## Calculated minimum direct gap and Young's modulus for crystals that contain lithium

Using SIESTA 5.4.2 and PBE+D3, the minimum direct gap and Young's modulus were calculated for 8 crystals that contain lithium. The results are tabulated below.

| crystal | structure | minimum direct gap (eV) | Young's modulus (GPa) |
|---|---|---|---|
| LiAuO | I4/mmm | 1.51 | 66.0 |
| LiInTe2 | I-42d | 1.48 | 35.0 |
| LiBiO3 | R-3c | 0.33 | 137.1 |
| Li4PH | I4_1/a | 1.53 | 40.5 |
| Li2Ag2TeSe | P4mm | 0.35 | 34.3 |
| Li4AsH | I4_1/a | 1.32 | 34.3 |
| LiBiO3 | R-3 | 0.98 | 72.4 |
| LiGaTe2 | I-42d | 1.67 | 40.8 |

Averaged over the 3 crystals that contain oxygen, the Young's modulus is 91.8 GPa. The remaining crystals average 37.0 GPa. Within this table, knowing the Young's modulus of a crystal gives little indication of its minimum direct gap.